The table that follows reports the band gap and lattice parameter c of 8 crystals of space group P-4m2 that contain chlorine, each calculated with PBE in the unnamed code.

```
crystal       band gap (eV)  c (Å)
Rb2Cd2I3Cl3           0.366  11.46
Tl2Cd2I3Cl3           0.750  15.23
Cs2Sn2I3Cl3           0.771  11.98
Cs2Ge2I3Cl3           0.782  11.38
K2Cd2I3Cl3            1.091  15.30
Cs2Pb2I3Cl3           1.891  12.25
Cs3RbPt2Cl12          1.986  10.50
Cs2Sr2I3Cl3           3.939  12.30
```

No clear connection between the band gap and the lattice parameter c emerges from these values. The values of the band gap span from 0.366 eV, found for Rb2Cd2I3Cl3, to 3.939 eV, found for Cs2Sr2I3Cl3.

Measured band gaps are usually larger than those obtained with PBE.